**Results for crystals of three elements: Poisson's ratio and mean nearest-neighbour distance**

The table lists the Poisson's ratio and mean nearest-neighbour distance of 11 crystals of three elements, calculated with PBEsol in VASP.

| crystal | structure | Poisson's ratio | mean nearest-neighbour distance (Å) |
|---|---|---|---|
| GaB2P3 | P3m1 | 0.22 | 2.018 |
| CaZnO2 | P4/mmm | 0.26 | 2.262 |
| Mn3BeSe4 | P-43m | 0.37 | 2.357 |
| Al3BiAs2 | Imm2 | 0.27 | 2.504 |
| GaIn3As4 | Pmm2 | 0.29 | 2.548 |
| AlIn3As4 | P3m1 | 0.29 | 2.565 |
| MgPbS2 | Pmmn | 0.29 | 2.657 |
| BaZn2Si2 | I4/mmm | 0.20 | 2.665 |
| ScAlSb2 | P4/mmm | 0.34 | 2.858 |
| Sr2PI | R-3m | 0.24 | 3.117 |
| RbNaBr2 | P4/mmm | 0.29 | 3.248 |

We see no clear link between the mean nearest-neighbour distance and the Poisson's ratio among these crystals. The mean nearest-neighbour distance hardly separates MgPbS2 (2.657 Å) from BaZn2Si2 (2.665 Å). The Poisson's ratio does, at 0.29 against 0.20.